**Formation energy and density computed for crystals of space group Imm2 that contain sulfur**

For 11 crystals of space group Imm2 that contain sulfur, the formation energy and density were calculated at the r2SCAN level using VASP. The results are collected in the following table.

```
crystal     formation energy (eV/atom)  density (g/cm³)
Sc4Cu4Se7S                      -1.171            4.441
Sc2GeTe2S2                      -1.161            4.532
Zn3Se2S                         -0.886            4.943
Zn2CdSe2S                       -0.841            5.090
Cd5SeS4                         -0.784            4.893
Zn2CdHg2S5                      -0.612            5.783
SnPb2SeS2                       -0.593            7.000
In4Cu4Se7S                      -0.567            5.582
Cd2HgTe2S                       -0.450            6.179
CdHg4S5                         -0.313            6.860
GeAs2Te2S2                       0.053            5.082
```

Reading down the formation energy column, the highest value is that of GeAs2Te2S2, 0.053 eV/atom, and the lowest value is that of Sc4Cu4Se7S, -1.171 eV/atom. As a rule, though not without exception, a crystal with a higher density also has a higher formation energy. Compare SnPb2SeS2 and GeAs2Te2S2: the density is 7.000 g/cm³ for SnPb2SeS2 and 5.082 g/cm³ for GeAs2Te2S2, so SnPb2SeS2 has the higher density. Its formation energy, however, is lower: -0.593 eV/atom against 0.053 eV/atom. The mean formation energy is -0.807 eV/atom over the 6 crystals that contain selenium and -0.497 eV/atom over the rest. With density values of 5.090 g/cm³ and 5.082 g/cm³, Zn2CdSe2S and GeAs2Te2S2 are almost equal in this respect. Their formation energies, -0.841 eV/atom and 0.053 eV/atom, differ clearly.